Using the unnamed code and the PBEsol method, we computed the volume per atom, elastic constant C13, formation energy and elastic constant C11 for 13 crystals that contain thorium, and the table gathers them in one place.

| crystal | structure | volume per atom (Å³) | C13 (GPa) | formation energy (eV/atom) | C11 (GPa) |
|---|---|---|---|---|---|
| ThPd2Ge2 | I4/mmm | 18.47 | 126.78 | −0.86 | 198 |
| ThGeTe | I4/mmm | 26.25 | 63.55 | −1.03 | 137 |
| ThFe2Si2 | I4/mmm | 15.23 | 106.50 | −0.78 | 283 |
| ThPt3 | P6_3/mmc | 18.33 | 153.61 | −1.06 | 303 |
| ThRu3Si2 | P6/mmm | 16.09 | 177.94 | −0.75 | 338 |
| ThNi2 | P6/mmm | 17.59 | 98.53 | −0.40 | 159 |
| ThOs2Ge2 | I4/mmm | 18.03 | 141.03 | −0.45 | 266 |
| Th3Al2 | P4/mbm | 26.38 | 49.35 | −0.21 | 117 |
| ThCd3 | P6_3/mmc | 23.94 | 56.50 | −0.16 | 98 |
| Th2BiN2 | I4/mmm | 22.57 | 42.06 | −1.57 | 164 |
| ThAl4C4 | I4/m | 12.38 | 82.38 | −0.23 | 313 |
| Th2GaH4 | I4/mcm | 12.86 | 64.68 | −0.59 | 191 |
| ThAl8Ni4 | I4/mmm | 14.50 | 63.69 | −0.56 | 286 |

The elastic constant C11 ranges from 98 GPa for ThCd3 up to 338 GPa for ThRu3Si2. Crystals with a higher elastic constant C13 tend to have a higher elastic constant C11 as well. One exception is ThOs2Ge2. Its elastic constant C13 of 141.03 GPa is higher than the 82.38 GPa of ThAl4C4, but its elastic constant C11, at 266 GPa, is lower than that of ThAl4C4, at 313 GPa. Likewise, when ThPd2Ge2 is compared with ThAl8Ni4, the elastic constant C13 is higher for ThPd2Ge2 (126.78 GPa, against 63.69 GPa for ThAl8Ni4), but the elastic constant C11 of ThPd2Ge2 is lower than that of ThAl8Ni4, with 198 GPa against 286 GPa. The crystals ThGeTe and ThAl8Ni4 have nearly the same elastic constant C13, 63.55 GPa and 63.69 GPa, yet their elastic constant C11 differs clearly: 137 GPa against 286 GPa.